Table of maximum gap near the Fermi level, distance to the site's neighbours and change in volume per atom for point defects in crystals that contain germanium

The table contains 13 point defects in crystals that contain germanium. For each crystal it shows the maximum gap near the Fermi level, distance to the site's neighbours and change in volume per atom, calculated with r2SCAN in VASP 6.6.1.

| crystal | crystal structure | defect | max. gap near the Fermi level (eV) | mean distance to neighbours (Å) | change in volume (%) |
|---|---|---|---|---|---|
| SiGe3O8 | C2 | In-doped, cell of 24 atoms | 3.8 | 2.037 | 4.579 |
| MgGeN2 | R-3m | In-doped, cell of 28 atoms | 2.4 | 2.253 | 4.142 |
| SiGeSnN4 | Imma | Sb-doped, cell of 28 atoms | 2.0 | 2.096 | 3.239 |
| TiSi2GeO8 | Pm | Ga-doped, cell of 48 atoms | 1.9 | 1.942 | 0.619 |
| Zn2SiGeP4 | I-4 | Sn-doped, cell of 32 atoms | 1.4 | 2.474 | 2.312 |
| MgGeP2 | I-42d | 25% Ag | 1.3 | 2.490 | -1.125 |
| Mg2SiGeN4 | P2_1 | Bi-doped, cell of 32 atoms | 1.2 | 2.451 | 4.197 |
| GeSn3O8 | Immm | Cl-doped, cell of 24 atoms | 1.1 | 2.399 | 7.840 |
| SiGe | Pmna | 25% P, −3% biaxial strain in the (001) plane | 0.5 | 2.357 | -1.849 |
| GeTe | R3m | Ga-doped, cell of 32 atoms | 0.3 | 3.038 | -0.622 |
| Si3Ge5 | P3m1 | 8.33% Sb | 0.3 | 2.625 | 2.362 |
| Si3Ge | Pmc2_1 | Ga-doped, cell of 32 atoms | 0.3 | 2.392 | 0.039 |
| SiGe2 | P3m1 | 4.17% Sb | 0.3 | 2.594 | 1.736 |

As a rule of thumb for this table, the larger the distance to the site's neighbours, the smaller the maximum gap near the Fermi level. Not every pair of crystals follows it. Sn-doped Zn2SiGeP4 and SiGe with 25% P do not follow this tendency. Sn-doped Zn2SiGeP4 has the larger distance to the site's neighbours (2.474 Å against 2.357 Å), but its maximum gap near the Fermi level is larger (1.4 eV against 0.5 eV). The 3 crystals that contain oxygen have a mean maximum gap near the Fermi level of 2.3 eV. The mean for the other crystals is 1.0 eV.